## Crystals of space group P3m1: effective electron mass and effective hole mass

Each row of the table is one of 15 crystals of space group P3m1, and the columns give its effective electron mass and effective hole mass. The numbers were calculated in VASP 6.6.1 with r2SCAN.

| crystal | electron mass (mₑ) | hole mass (mₑ) |
|---|---|---|
| LaAlO3 | 0.60 | 8.2 |
| AlBPN | 0.42 | 0.4 |
| Y3Sc2InN6 | 0.38 | 0.6 |
| Y3Sc2GaN6 | 0.32 | 0.5 |
| Y3Sc2AlN6 | 0.27 | 0.4 |
| Cd5PbSe3S3 | 0.25 | 0.5 |
| MgZnCdO3 | 0.23 | 0.8 |
| Al2BAsP2 | 0.20 | 0.3 |
| MgZnCd4S6 | 0.19 | 0.5 |
| Mg3Cd3Te5Se | 0.17 | 0.4 |
| ScIn2N3 | 0.17 | 0.5 |
| Zn4TeSe2S | 0.14 | 0.3 |
| ZnCd2HgS4 | 0.13 | 0.3 |
| Cd5HgSe3S3 | 0.10 | 0.3 |
| AlGa2As3 | 0.08 | 0.2 |

As a rule, the effective electron mass is larger where the effective hole mass is larger. This is a tendency, not a strict law. Compare MgZnCdO3 with AlBPN. Although MgZnCdO3 has the larger effective hole mass (0.8 mₑ, against 0.4 mₑ), its effective electron mass of 0.23 mₑ is smaller than the 0.42 mₑ of AlBPN. Moving one element down a group of the periodic table while keeping the rest fixed gives Y3Sc2AlN6 0.27 mₑ, Y3Sc2GaN6 0.32 mₑ, Y3Sc2InN6 0.38 mₑ. The effective electron mass grows at every step.